A look at maximum gap near the Fermi level and defect formation energy in hydrogen interstitials

The table below lists the maximum gap near the Fermi level and defect formation energy of 9 hydrogen interstitials, all calculated with LDA in VASP 6.6.1.

```
crystal	crystal structure	defect	max. gap near the Fermi level (eV)	defect formation energy (eV)
GaP	R-3m	H interstitial, cell of 29 atoms	0.80	1.1
MgSiO3	R-3	H interstitial, cell of 41 atoms	5.64	4.6
MgO	P4_2/mnm	H interstitial, cell of 33 atoms	3.31	2.1
Mg3MnTe4	P-4m2	H interstitial, cell of 33 atoms	0.90	0.3
Si2GeN4	P2_1/m	H interstitial, cell of 29 atoms	2.48	2.5
GaAl3N4	P-43m	H interstitial, cell of 33 atoms	3.12	2.9
ZnGa2Se2S2	Cmm2	H interstitial, cell of 29 atoms	1.27	1.4
Si5SnC6	P3m1	H interstitial, cell of 49 atoms	0.74	1.6
SrAu2Se4	I4_1/a	H interstitial, cell of 29 atoms	0.32	0.5
```

As a rule, maximum gap near the Fermi level and defect formation energy rise together in this table. Not every pair fits. With a maximum gap near the Fermi level of 0.90 eV, the H interstitial in Mg3MnTe4 is ahead of the H interstitial in Si5SnC6 at 0.74 eV, but its defect formation energy of 0.3 eV is lower than the 1.6 eV of the H interstitial in Si5SnC6. Only neutral defects are considered, and the energies count atoms as exchanged with the pure elements.